**Table of films with (0001) faces with density of states near the Fermi level, net spin moment per atom and work function**

The density of states near the Fermi level, net spin moment per atom and work function of 6 films with (0001) faces are given below. Each value is a calculated result. The calculations used PW91 in SIESTA 5.4.2. The structures used here come from a relaxation with PBEsol.

```
crystal	crystal structure	film	DOS within 0.2 eV of the Fermi level (states/eV per atom)	net moment per atom (μB)	work function (eV)
FeCo2(0001)	–	12 Å, Co at the surface	1.192	2.0	4.9
GaFe3(0001)	P6_3/mmc	6.2 Å	0.974	1.8	4.7
Mn3Sn(0001)	P6_3/mmc	8.5 Å	0.986	1.7	4.2
FeCoPd(0001)	–	12 Å, Pd at the surface	0.798	1.5	4.8
FeCoIr(0001)	–	12 Å, Ir at the surface	1.212	1.3	5.3
CoIr2(0001)	CdI2 type	19.1 Å	1.260	0.6	5.3
```

The highest density of states near the Fermi level belongs to CoIr2(0001), with 1.260 states/eV per atom. The lowest belongs to FeCoPd(0001), with 0.798 states/eV per atom. Crystals with a larger work function mostly have a higher density of states near the Fermi level as well. This is a tendency, not a strict rule. An exception: FeCoPd(0001) has a work function of 4.8 eV, above the 4.2 eV of Mn3Sn(0001). Its density of states near the Fermi level, 0.798 states/eV per atom, is lower than the 0.986 states/eV per atom of Mn3Sn(0001).